### Mean nearest-neighbour distance and density for crystals of space group Cm: calculated values

Below, the mean nearest-neighbour distance and density are listed for 14 crystals of space group Cm. These values were obtained from calculations with LDA in CP2K. The mean atomic mass is listed for reference. It follows from the formula and is not a result of the calculations.

```
crystal       mean nearest-neighbour distance (Å)  density (g/cm³)  mean atomic mass (u)
Al3B3AsN5                                   1.598              3.0                    22
Al5GaP4N2                                   2.079              3.0                    30
Si7Ge4Sn                                    2.364              4.0                    50
MgZn3O4                                     1.953              5.1                    36
AlIn2PN2                                    2.064              5.3                    53
MgZn2CdTe4                                  2.654              5.3                    97
Al2In3As3N2                                 2.168              5.6                    65
Cd4TeSe3                                    2.639              5.8                   102
Ga5BiSb4                                    2.628              6.1                   104
BiSb3Te3SeS2                                2.882              6.6                   110
BiSb3Te3Se3                                 2.931              6.9                   119
InBi2SbTe6                                  3.021              7.4                   142
In3Ag3Te5Se                                 2.843              7.7                   115
InTlN2                                      2.168              8.9                    87
```

The mean nearest-neighbour distance and the mean atomic mass broadly rise together: the crystals with a larger mean nearest-neighbour distance mostly have a higher mean atomic mass. An exception is seen with MgZn2CdTe4 and Ga5BiSb4: MgZn2CdTe4 has the larger mean nearest-neighbour distance (2.654 Å against 2.628 Å), yet its mean atomic mass (97 u) is lower than that of Ga5BiSb4 (104 u).